Calculated bulk modulus, mean nearest-neighbour distance and shear modulus of 8 crystals of three elements (PET-OMat-S, UPET 0.3.1).

| crystal | structure | bulk modulus (GPa) | mean nearest-neighbour distance (Å) | shear modulus (GPa) |
|---|---|---|---|---|
| Mn2AlP | P2_1 | 128 | 2.29 | 92 |
| AlFe3O6 | R3 | 197 | 1.95 | 95 |
| MnFeNi2 | I4/mmm | 94 | 2.52 | 71 |
| FeCu5Sn6 | R-3 | 66 | 2.58 | 29 |
| Al4AgAu | Cccm | 87 | 2.68 | 20 |
| CrW2O9 | P4/mmm | 154 | 1.91 | 107 |
| LiScC2 | P4/nmm | 98 | 1.77 | 73 |
| LaY3Al8 | I-42d | 72 | 2.95 | 55 |

At 2.95 Å, the mean nearest-neighbour distance of LaY3Al8 is the largest mean nearest-neighbour distance in the table. At 1.77 Å, that of LiScC2 is the smallest mean nearest-neighbour distance. Where the shear modulus is higher, the mean nearest-neighbour distance is mostly smaller. AlFe3O6 is an exception: its shear modulus is higher than that of LiScC2 (95 GPa against 73 GPa), yet its mean nearest-neighbour distance is larger (1.95 Å against 1.77 Å).